### Calculated maximum atomic spin moment and mean nearest-neighbour distance across crystals that contain tin

Listed below are 9 crystals that contain tin with their maximum atomic spin moment and mean nearest-neighbour distance, all calculated with HISS in the unnamed plane-wave code.

```
crystal,structure,max. spin moment of an atom (μB),mean nearest-neighbour distance (Å)
CoNiPd4Sn2,Pmmm,1.9,2.7299
HfVSn2O8,Immm,0.9,1.9760
VSnO2,R-3m,1.7,2.0998
CoRu5Sn6,C2/m,1.9,2.6580
MnRu5Sn6,C2/m,4.2,2.6770
FeRu5Sn6,C2/m,3.2,2.6590
VSnO4,Cmmm,0.9,1.9262
VSnO4,Pmn2_1,0.8,1.9133
V6AlSn,Pm-3,0.4,2.2907
```

MnRu5Sn6 has the largest maximum atomic spin moment in the table, at 4.2 μB, and V6AlSn the smallest, at 0.4 μB. Mean nearest-neighbour distance and maximum atomic spin moment tend to rise together here: where the mean nearest-neighbour distance is larger, the maximum atomic spin moment is usually larger too. Consider V6AlSn and VSnO4 (Cmmm). Although the mean nearest-neighbour distance of V6AlSn is larger (2.2907 Å against 1.9262 Å), its maximum atomic spin moment is smaller: 0.4 μB against 0.9 μB. Averaged over the 3 crystals that contain ruthenium, the maximum atomic spin moment is 3.1 μB. For the rest, it is 1.1 μB.